Calculated densities of states near the Fermi level for crystals of space group P-6m2

Here are 14 crystals of space group P-6m2 with their densities of states near the Fermi level. The values come from LDA calculations run in GPAW 26.7.0. Structural relaxation was done separately, with rev-vdW-DF2, before any of these values were calculated. The values for mean atomic mass follow from the formula alone and weren't calculated.

```json
[
  {"crystal": "ZnSnN2", "DOS within 0.2 eV of the Fermi level (states/eV per atom)": 0.224, "mean atomic mass (u)": 53.03},
  {"crystal": "Ga2SbCl", "DOS within 0.2 eV of the Fermi level (states/eV per atom)": 0.250, "mean atomic mass (u)": 74.16},
  {"crystal": "Ga2BiBr", "DOS within 0.2 eV of the Fermi level (states/eV per atom)": 0.252, "mean atomic mass (u)": 107.08},
  {"crystal": "B3SbN4", "DOS within 0.2 eV of the Fermi level (states/eV per atom)": 0.298, "mean atomic mass (u)": 26.28},
  {"crystal": "Al2PI", "DOS within 0.2 eV of the Fermi level (states/eV per atom)": 0.363, "mean atomic mass (u)": 52.96},
  {"crystal": "CoBN2", "DOS within 0.2 eV of the Fermi level (states/eV per atom)": 0.398, "mean atomic mass (u)": 24.44},
  {"crystal": "NbWS4", "DOS within 0.2 eV of the Fermi level (states/eV per atom)": 0.430, "mean atomic mass (u)": 67.50},
  {"crystal": "CrMoTe4", "DOS within 0.2 eV of the Fermi level (states/eV per atom)": 0.580, "mean atomic mass (u)": 109.72},
  {"crystal": "NbCoSe4", "DOS within 0.2 eV of the Fermi level (states/eV per atom)": 0.772, "mean atomic mass (u)": 77.95},
  {"crystal": "NbReTe4", "DOS within 0.2 eV of the Fermi level (states/eV per atom)": 0.822, "mean atomic mass (u)": 131.59},
  {"crystal": "WAsI", "DOS within 0.2 eV of the Fermi level (states/eV per atom)": 0.859, "mean atomic mass (u)": 128.55},
  {"crystal": "WMoAs2I2", "DOS within 0.2 eV of the Fermi level (states/eV per atom)": 0.961, "mean atomic mass (u)": 113.91},
  {"crystal": "WMoSb2I2", "DOS within 0.2 eV of the Fermi level (states/eV per atom)": 1.056, "mean atomic mass (u)": 129.52},
  {"crystal": "WMoBi2I2", "DOS within 0.2 eV of the Fermi level (states/eV per atom)": 1.146, "mean atomic mass (u)": 158.59}
]
```

The highest density of states near the Fermi level here belongs to WMoBi2I2, at 1.146 states/eV per atom. The lowest density of states near the Fermi level belongs to ZnSnN2, at 0.224 states/eV per atom. Going up in density of states near the Fermi level, the mean atomic mass mostly goes up as well: a higher density of states near the Fermi level tends to come with a higher mean atomic mass. CoBN2 and Ga2SbCl go against it. The density of states near the Fermi level of CoBN2 is higher than that of Ga2SbCl (0.398 states/eV per atom and 0.250 states/eV per atom), but the mean atomic mass of CoBN2 is lower: 24.44 u compared with 74.16 u. Down one group of the periodic table, WMoAs2I2 0.961 states/eV per atom, WMoSb2I2 1.056 states/eV per atom, WMoBi2I2 1.146 states/eV per atom, the density of states near the Fermi level climbs at each step. Averaged over the 4 crystals that contain molybdenum, the density of states near the Fermi level is 0.936 states/eV per atom, compared with 0.467 states/eV per atom for the others.